### Selected crystals that contain phosphorus and their calculated effective hole mass, effective electron mass and minimum direct gap

Listed below are 18 crystals that contain phosphorus together with their effective hole mass, effective electron mass and minimum direct gap. These quantities were computed with r2SCAN, and the calculations were run in VASP. The atomic positions and cell shapes were taken from earlier relaxations carried out with PBEsol. The column for mean atomic mass is derived from the composition of each crystal rather than from the calculations.

```json
[
  {"crystal": "Li3PO4", "structure": "I4/mmm", "hole mass (mₑ)": 1.429, "mean atomic mass (u)": 14.5, "electron mass (mₑ)": 1.043, "minimum direct gap (eV)": 4.035},
  {"crystal": "AlB2PN2", "structure": "I-4m2", "hole mass (mₑ)": 0.380, "mean atomic mass (u)": 17.9, "electron mass (mₑ)": 0.348, "minimum direct gap (eV)": 1.486},
  {"crystal": "Al5InP6", "structure": "P3m1", "hole mass (mₑ)": 0.413, "mean atomic mass (u)": 36.3, "electron mass (mₑ)": 0.407, "minimum direct gap (eV)": 2.155},
  {"crystal": "Al3AsP2", "structure": "P3m1", "hole mass (mₑ)": 0.335, "mean atomic mass (u)": 36.3, "electron mass (mₑ)": 0.327, "minimum direct gap (eV)": 2.891},
  {"crystal": "CsSbP2O8", "structure": "P-3", "hole mass (mₑ)": 2.423, "mean atomic mass (u)": 37.1, "electron mass (mₑ)": 1.053, "minimum direct gap (eV)": 3.866},
  {"crystal": "Al2AsP", "structure": "R3m", "hole mass (mₑ)": 0.307, "mean atomic mass (u)": 40.0, "electron mass (mₑ)": 0.321, "minimum direct gap (eV)": 2.610},
  {"crystal": "Al5As4P", "structure": "R3m", "hole mass (mₑ)": 0.294, "mean atomic mass (u)": 46.6, "electron mass (mₑ)": 0.323, "minimum direct gap (eV)": 2.558},
  {"crystal": "AlGaInP3", "structure": "P3m1", "hole mass (mₑ)": 0.275, "mean atomic mass (u)": 50.7, "electron mass (mₑ)": 0.157, "minimum direct gap (eV)": 1.553},
  {"crystal": "Ga5AsP4", "structure": "R3m", "hole mass (mₑ)": 0.229, "mean atomic mass (u)": 54.7, "electron mass (mₑ)": 0.313, "minimum direct gap (eV)": 1.701},
  {"crystal": "Al3Ga4As6P", "structure": "I-4m2", "hole mass (mₑ)": 0.219, "mean atomic mass (u)": 60.0, "electron mass (mₑ)": 0.153, "minimum direct gap (eV)": 1.521},
  {"crystal": "KSnP", "structure": "P6_3mc", "hole mass (mₑ)": 0.455, "mean atomic mass (u)": 62.9, "electron mass (mₑ)": 0.340, "minimum direct gap (eV)": 1.381},
  {"crystal": "AlIn2AsP2", "structure": "I-4m2", "hole mass (mₑ)": 0.212, "mean atomic mass (u)": 65.6, "electron mass (mₑ)": 0.113, "minimum direct gap (eV)": 1.419},
  {"crystal": "AlIn2AsP2", "structure": "Cm", "hole mass (mₑ)": 0.226, "mean atomic mass (u)": 65.6, "electron mass (mₑ)": 0.108, "minimum direct gap (eV)": 1.451},
  {"crystal": "Al2GaSb2P", "structure": "Cm", "hole mass (mₑ)": 0.202, "mean atomic mass (u)": 66.4, "electron mass (mₑ)": 0.246, "minimum direct gap (eV)": 1.174},
  {"crystal": "Ga3In2As3P2", "structure": "Imm2", "hole mass (mₑ)": 0.134, "mean atomic mass (u)": 72.6, "electron mass (mₑ)": 0.062, "minimum direct gap (eV)": 0.779},
  {"crystal": "NaInPI", "structure": "R3m", "hole mass (mₑ)": 0.345, "mean atomic mass (u)": 73.9, "electron mass (mₑ)": 0.377, "minimum direct gap (eV)": 1.696},
  {"crystal": "AlIn6As3P4", "structure": "R3m", "hole mass (mₑ)": 0.163, "mean atomic mass (u)": 76.0, "electron mass (mₑ)": 0.064, "minimum direct gap (eV)": 0.696},
  {"crystal": "Bi4PBrO4", "structure": "C2/m", "hole mass (mₑ)": 0.559, "mean atomic mass (u)": 101.1, "electron mass (mₑ)": 0.187, "minimum direct gap (eV)": 0.582}
]
```

The values of the effective electron mass span the interval between 0.062 mₑ, found for Ga3In2As3P2, and 1.053 mₑ, found for CsSbP2O8. Crystals with a larger effective electron mass generally have a larger effective hole mass as well, although the relation is not strict.

One deviation concerns Al3AsP2 and Bi4PBrO4. The effective electron mass is larger for Al3AsP2, at 0.327 mₑ against 0.187 mₑ, but the effective hole mass of Al3AsP2, 0.335 mₑ, is smaller than that of Bi4PBrO4, 0.559 mₑ. In the comparison of Al2GaSb2P with AlIn2AsP2 (Cm), the expected relation is again not observed: Al2GaSb2P shows the larger effective electron mass (0.246 mₑ versus 0.108 mₑ), and yet its effective hole mass of 0.202 mₑ is smaller than the value of 0.226 mₑ for AlIn2AsP2 (Cm). The crystals Li3PO4 and CsSbP2O8 are almost equal in effective electron mass (1.043 mₑ and 1.053 mₑ) but distinctly different in effective hole mass (1.429 mₑ and 2.423 mₑ).